### Results for crystals of space group Fd-3m that contain oxygen: mean nearest-neighbour distance and band gap

The following table covers 9 crystals of space group Fd-3m that contain oxygen. It shows their calculated mean nearest-neighbour distance and band gap, obtained with r2SCAN in VASP.

\begin{tabular}{lrr}
\hline
crystal & mean nearest-neighbour distance (Å) & band gap (eV) \\
\hline
Y2Si2O7 & 1.896 & 5.546 \\
Lu2Ti2O7 & 2.005 & 3.061 \\
Rh2Bi2O7 & 2.063 & 0.000 \\
NaAlO2 & 2.111 & 2.048 \\
KAlO2 & 2.123 & 3.720 \\
AlTlO2 & 2.127 & 2.635 \\
RbAlO2 & 2.135 & 4.267 \\
CsAlO2 & 2.162 & 5.347 \\
Y2Pb2O7 & 2.276 & 0.000 \\
\hline
\end{tabular}

We find no clear trend connecting mean nearest-neighbour distance and band gap for these crystals. The band gap rises steadily along NaAlO2 2.048 eV, KAlO2 3.720 eV, RbAlO2 4.267 eV, CsAlO2 5.347 eV. Each step replaces one element by the next one down its group.